# Crystals that contain indium: mean nearest-neighbour distance, formation energy and band gap

Listed below are mean nearest-neighbour distance, formation energy and band gap of 8 crystals that contain indium. Every value was calculated with revPBE using GPAW 26.7.0.

```
crystal               mean nearest-neighbour distance (Å)  formation energy (eV/atom)  band gap (eV)
AlIn3N4 (Cm)                                       2.0496                      -0.073           0.29
ScInO3 (R3c)                                       2.1037                      -2.355           2.73
YSc2InN4 (P4mm)                                    2.2529                      -1.112           0.51
AlGaIn4As2P4 (Cm)                                  2.5021                      -0.325           0.45
BeInAs (P6_3/mmc)                                  2.6010                      -0.003           0.00
In3SbAsP (Imm2)                                    2.6952                      -0.199           0.00
In2Pt (antifluorite)                               2.8163                      -0.471           0.00
LiInTe2 (P-4m2)                                    2.8195                      -0.655           0.85
```

Crystals with a higher formation energy mostly have a smaller band gap, though not without exceptions. Compare AlIn3N4 with In2Pt: AlIn3N4 has the higher formation energy, -0.073 eV/atom against -0.471 eV/atom, and still its band gap (0.29 eV) is larger than that of In2Pt (0.00 eV).